Below you'll find density and volume per atom for 13 crystals of space group R-3m that contain nitrogen. These are calculated values (PBE, run in the unnamed code). The mean atomic mass doesn't come out of the calculations at all. It is fixed by the formula.

| crystal | density (g/cm³) | volume per atom (Å³) | mean atomic mass (u) |
|---|---|---|---|
| Ta3N | 15.40 | 15.0 | 139 |
| HfN | 13.86 | 11.5 | 96 |
| Hf3N4 | 11.53 | 12.2 | 84 |
| SrWN2 | 8.13 | 15.3 | 75 |
| Zr2MnN2 | 5.99 | 14.7 | 53 |
| ScPtC2N2 | 5.96 | 13.6 | 49 |
| Ga3N2 | 6.79 | 11.6 | 47 |
| Al2Ga3N5 | 6.01 | 9.2 | 33 |
| Ti2Al3N5 | 4.58 | 8.9 | 25 |
| Mg2Si3N3 | 2.68 | 13.6 | 22 |
| Al3N2 | 3.61 | 10.0 | 22 |
| AlN | 4.04 | 8.4 | 20 |
| B3N2 | 3.52 | 5.7 | 12 |

At the top end for density is Ta3N with 15.40 g/cm³. At the bottom is Mg2Si3N3 with 2.68 g/cm³. There is a general tendency for the density to be higher where the mean atomic mass is higher, with some exceptions. One exception is Zr2MnN2 compared with Ga3N2: the mean atomic mass of Zr2MnN2 is higher (53 u against 47 u), but its density is lower, at 5.99 g/cm³ against 6.79 g/cm³. Why is Zr2MnN2 less dense when its atoms are heavier? They take up more room, 14.7 Å³ per atom versus 11.6 Å³ for Ga3N2, and with density being mean atomic mass divided by volume per atom, that's the whole story. The series B3N2 3.52 g/cm³, Al3N2 3.61 g/cm³, Ga3N2 6.79 g/cm³ swaps one element for the next one down its group, and each swap raises the density. Averaged over the 4 crystals that contain aluminium, the density is 4.56 g/cm³, compared with 8.21 g/cm³ for the others.